Calculations with PBEsol in Quantum ESPRESSO 7.5 gave the formation energies of 15 crystals that contain tantalum. The table below shows the results. The mean atomic mass is not a calculated result. It follows from the chemical formula.

```
crystal,structure,formation energy (eV/atom),mean atomic mass (u)
Ta4Fe2IrOs,R-3m,-0.233,152.24
TaPtGe,P4/nmm,-0.336,149.55
Ta5AlSiC3,R3m,-0.609,99.59
TaCrCN,R3m,-0.631,64.74
Ta4CN,P312,-0.878,124.97
ZrTaCN,P3m1,-1.200,74.55
ZrTaNb5N7,Cm,-1.313,59.63
TaPb2AsO6,Pmm2,-1.719,76.63
TaNbAg2O6,R-3,-1.963,58.56
ZrTaPb2O6,P4/mmm,-2.312,78.26
Na2TaNbO6,C2,-2.590,41.58
TaAlO4,Cmmm,-2.959,45.32
BaSrTa2O6,Fm-3m,-2.979,68.28
Sr2LaTaO6,Pmm2,-3.022,59.11
ScTaO4,I-4m2,-3.263,48.32
```

The formation energy of Ta4Fe2IrOs is −0.233 eV/atom. This is the highest value in the table. The formation energy of ScTaO4 is the lowest, at −3.263 eV/atom. The table shows a tendency. The higher the formation energy, the higher the mean atomic mass, in most cases. The tendency does not hold for TaCrCN and ZrTaPb2O6. The formation energy of TaCrCN is higher: −0.631 eV/atom against −2.312 eV/atom. But its mean atomic mass is lower: 64.74 u against 78.26 u. Averaged over the 8 crystals that contain oxygen, the formation energy is −2.601 eV/atom. Averaged over the others, it is −0.743 eV/atom.